# Calculated densities of states near the Fermi level of crystals of three elements

The 16 crystals of three elements in the table below were treated with LDA in PySCF, and their calculated densities of states near the Fermi level are listed. The geometries were taken from earlier relaxations performed with PBEsol. The mean atomic mass given in the table is derived from the composition alone and is not a result of the calculations.

```
crystal,DOS within 0.2 eV of the Fermi level (states/eV per atom),mean atomic mass (u)
TiNbO4 (Cmmm),0.56,34.1
Ta2Si3Ge (Amm2),0.27,86.5
Zn2Cr3Au (P-3m1),0.81,80.6
LaIrSi3 (I4mm),0.31,83.1
ZrCu2P2 (P-3m1),0.14,56.1
Cd2BiBr (P3m1),0.20,128.4
HfTiN2 (P-6m2),0.26,63.6
NbSiAs (P4/nmm),0.20,65.3
LaIr3Si2 (P6/mmm),0.31,128.6
ZrTaN2 (P-3m1),0.40,75.0
HfVN2 (P-6m2),0.40,64.4
TaVGe2 (Pmm2),0.51,94.3
NbAuP2 (R-3m),0.40,88.0
Al2PtIr (P4/mmm),0.22,110.3
LaZn3Si2 (P6/mmm),0.42,65.2
InAu4Sn (R3),0.29,170.2
```

The data show no consistent trend linking the density of states near the Fermi level to the mean atomic mass.